Below you'll find distance to the site's neighbours and change in volume per atom of 9 antimony-doped crystals, as calculated with LDA in CP2K.

| crystal | crystal structure | defect | mean distance to neighbours (Å) | change in volume (%) |
|---|---|---|---|---|
| PbTe | rock salt | Sb-doped, cell of 32 atoms | 3.116 | -0.34 |
| Te | C2 | Sb-doped, +1.5% biaxial strain in the (11-20) plane, cell of 24 atoms | 2.954 | 0.16 |
| TeSe | P3_221 | Sb-doped, +1.6% biaxial strain in the (0001) plane, cell of 24 atoms | 2.910 | -0.28 |
| Pb2SeS | R-3m | Sb-doped, cell of 28 atoms | 2.846 | -0.36 |
| Mo2TeSe2S | P3m1 | Sb-doped, +1.6% biaxial strain in the (0001) plane, cell of 24 atoms | 2.759 | -0.54 |
| In3AsP2 | P3m1 | Sb-doped, cell of 24 atoms | 2.730 | 2.85 |
| AlAgSeS | R3m | Sb-doped, +3% biaxial strain in the (0001) plane, cell of 28 atoms | 2.680 | 1.30 |
| As4P | Cm | Sb-doped, cell of 30 atoms | 2.655 | 1.76 |
| Co2NiS4 | spinel | Sb-doped, cell of 28 atoms | 2.447 | 6.03 |

Crystals with a larger change in volume per atom mostly have a smaller distance to the site's neighbours, though not in every case. Compare Sb-doped Te with Sb-doped Mo2TeSe2S: Sb-doped Te has the larger change in volume per atom, 0.16 % against -0.54 %, while its distance to the site's neighbours of 2.954 Å is larger than the 2.759 Å of Sb-doped Mo2TeSe2S. Sb-doped Co2NiS4 has the largest change in volume per atom here (6.03 %), and Sb-doped Mo2TeSe2S the smallest (-0.54 %).